Computed elastic constant C12, shear modulus, formation energy and Fermi velocity of crystals that contain nickel

The table below collects the elastic constant C12, shear modulus, formation energy and Fermi velocity of 8 crystals that contain nickel, all of which were calculated at the PBEsol level with VASP.

| crystal | structure | C12 (GPa) | shear modulus (GPa) | formation energy (eV/atom) | mean Fermi velocity (×10⁵ m/s) |
|---|---|---|---|---|---|
| Cd3Ni | Cu3Au type | 87.96 | 30.8 | 0.07 | 8.44 |
| Zr2NiAg | P4/mmm | 107.00 | 32.2 | -0.20 | 3.95 |
| NiAg3 | Cu3Au type | 125.13 | 37.4 | 0.18 | 4.94 |
| ZnGaNi2 | P4/mmm | 170.70 | 39.6 | -0.36 | 5.30 |
| In2Ni | antifluorite | 62.85 | 40.2 | -0.16 | 9.78 |
| NiRuSi2 | P4/mmm | 176.87 | 81.2 | -0.54 | 4.78 |
| BeNiPt2 | P4/mmm | 168.55 | 85.7 | -0.36 | 3.56 |
| NiPt2Ru | P4/mmm | 246.40 | 129.6 | 0.06 | 2.96 |

The highest elastic constant C12 in the set belongs to NiPt2Ru (246.40 GPa), and the lowest to In2Ni (62.85 GPa). On the whole, the Fermi velocity and the elastic constant C12 move in opposite directions: where the Fermi velocity is higher, the elastic constant C12 is usually lower. One pair that goes against it is ZnGaNi2 and Zr2NiAg. Although ZnGaNi2 has the higher Fermi velocity, 5.30 ×10⁵ m/s compared with 3.95 ×10⁵ m/s, its elastic constant C12 of 170.70 GPa is higher than the 107.00 GPa of Zr2NiAg.